Here we look at 9 films with (100) faces that contain fluorine. For each one the table gives ionisation energy and minimum direct gap, calculated with LDA using Quantum ESPRESSO.

```
crystal,crystal structure,film,ionisation energy (eV),minimum direct gap (eV)
Zn3Hg3Cl2F10(100),–,"10 Å, Cl at the surface",7.04,0.4
ZnHgF4(100),Cmmm,3.5 Å,7.38,0.7
BaCuTeF(100),P4/nmm,6.5 Å,3.18,1.1
Zn3Hg3H2F10(100),–,"10 Å, H at the surface",5.91,1.4
PbClF(100),P4/nmm,4.0 Å,7.12,3.8
RbGaBrF3(100),–,"7 Å, Br at the surface",7.21,4.0
MgZnF4(100),Cmmm,9.7 Å,9.02,4.5
RbGaClF3(100),–,"7 Å, Cl at the surface",8.19,5.1
RbGaF4(100),–,"7 Å, F at the surface",8.90,5.4
```

Sorting the rows by minimum direct gap reveals a pattern. Crystals whose minimum direct gap is larger tend to have an ionisation energy that is higher, though not in every case. The tendency does not hold everywhere. Take BaCuTeF(100) and Zn3Hg3Cl2F10(100). The minimum direct gap of BaCuTeF(100) is 1.1 eV and that of Zn3Hg3Cl2F10(100) is 0.4 eV, so BaCuTeF(100) has the larger minimum direct gap. Even so, the ionisation energy of BaCuTeF(100) is lower than that of Zn3Hg3Cl2F10(100), 3.18 eV compared with 7.04 eV. Zn3Hg3H2F10(100) and ZnHgF4(100) also go against the tendency. With 1.4 eV, the minimum direct gap of Zn3Hg3H2F10(100) is larger than the 0.7 eV of ZnHgF4(100). Its ionisation energy, however, is lower, at 5.91 eV compared with 7.38 eV. Of all the crystals here, RbGaF4(100) has the largest minimum direct gap, with 5.4 eV. The smallest minimum direct gap is found for Zn3Hg3Cl2F10(100), with 0.4 eV. Of the crystals in the table, 3 contain mercury. These have a mean minimum direct gap of 0.8 eV. The other crystals have a mean of 4.0 eV.